**Crystals that contain sulfur: elastic constant C11, minimum optical phonon frequency, volume per atom and shear modulus**

What follows is a table of 14 crystals that contain sulfur. For each, the elastic constant C11, minimum optical phonon frequency, volume per atom and shear modulus come from calculations with Stillinger-Weber, carried out in LAMMPS.

```json
[
  {"crystal": "Zn2TeS (P-4m2)", "C11 (GPa)": 159.10, "min. optical phonon at Γ (cm⁻¹)": 121.1, "volume per atom (Å³)": 24.2, "shear modulus (GPa)": 33.87},
  {"crystal": "Cd2TeS (R3m)", "C11 (GPa)": 81.96, "min. optical phonon at Γ (cm⁻¹)": 72.1, "volume per atom (Å³)": 29.1, "shear modulus (GPa)": 26.17},
  {"crystal": "Zn5TeS4 (R3m)", "C11 (GPa)": 185.91, "min. optical phonon at Γ (cm⁻¹)": 45.5, "volume per atom (Å³)": 21.8, "shear modulus (GPa)": 34.93},
  {"crystal": "Zn2HgTe2S (P3m1)", "C11 (GPa)": 103.58, "min. optical phonon at Γ (cm⁻¹)": 43.1, "volume per atom (Å³)": 26.8, "shear modulus (GPa)": 22.57},
  {"crystal": "Zn2Cd4SeS5 (P3m1)", "C11 (GPa)": 127.51, "min. optical phonon at Γ (cm⁻¹)": 41.0, "volume per atom (Å³)": 23.4, "shear modulus (GPa)": 37.53},
  {"crystal": "Cd4HgSe2S3 (R3m)", "C11 (GPa)": 105.57, "min. optical phonon at Γ (cm⁻¹)": 39.0, "volume per atom (Å³)": 26.0, "shear modulus (GPa)": 33.57},
  {"crystal": "Zn3HgTe3S (P3m1)", "C11 (GPa)": 94.97, "min. optical phonon at Γ (cm⁻¹)": 35.8, "volume per atom (Å³)": 27.1, "shear modulus (GPa)": 22.00},
  {"crystal": "Zn4Cd3Se3S4 (R3m)", "C11 (GPa)": 121.43, "min. optical phonon at Γ (cm⁻¹)": 35.4, "volume per atom (Å³)": 23.1, "shear modulus (GPa)": 36.17},
  {"crystal": "Zn5Cd2SeS6 (R3m)", "C11 (GPa)": 132.87, "min. optical phonon at Γ (cm⁻¹)": 32.8, "volume per atom (Å³)": 21.5, "shear modulus (GPa)": 33.16},
  {"crystal": "Zn3Cd5SeS7 (R3m)", "C11 (GPa)": 129.32, "min. optical phonon at Γ (cm⁻¹)": 32.0, "volume per atom (Å³)": 23.2, "shear modulus (GPa)": 39.04},
  {"crystal": "Zn3Cd5SeS7 (P3m1)", "C11 (GPa)": 128.19, "min. optical phonon at Γ (cm⁻¹)": 31.1, "volume per atom (Å³)": 23.1, "shear modulus (GPa)": 38.40},
  {"crystal": "Hg5Se4S (R3m)", "C11 (GPa)": 83.66, "min. optical phonon at Γ (cm⁻¹)": 26.5, "volume per atom (Å³)": 27.5, "shear modulus (GPa)": 19.75},
  {"crystal": "Cd7HgTe2S6 (P3m1)", "C11 (GPa)": 98.84, "min. optical phonon at Γ (cm⁻¹)": 26.3, "volume per atom (Å³)": 26.9, "shear modulus (GPa)": 30.97},
  {"crystal": "Hg8SeS7 (P3m1)", "C11 (GPa)": 99.29, "min. optical phonon at Γ (cm⁻¹)": 19.7, "volume per atom (Å³)": 25.5, "shear modulus (GPa)": 23.43}
]
```

Crystals with a larger volume per atom tend to have a lower elastic constant C11. Compare Zn2TeS and Zn4Cd3Se3S4: the volume per atom is larger for Zn2TeS (24.2 Å³, against 23.1 Å³), while the elastic constant C11 is higher (159.10 GPa, against 121.43 GPa). Zn5TeS4 and Zn5Cd2SeS6 are a near match in volume per atom (21.8 Å³ and 21.5 Å³) but not in elastic constant C11, which is 185.91 GPa for Zn5TeS4 and 132.87 GPa for Zn5Cd2SeS6.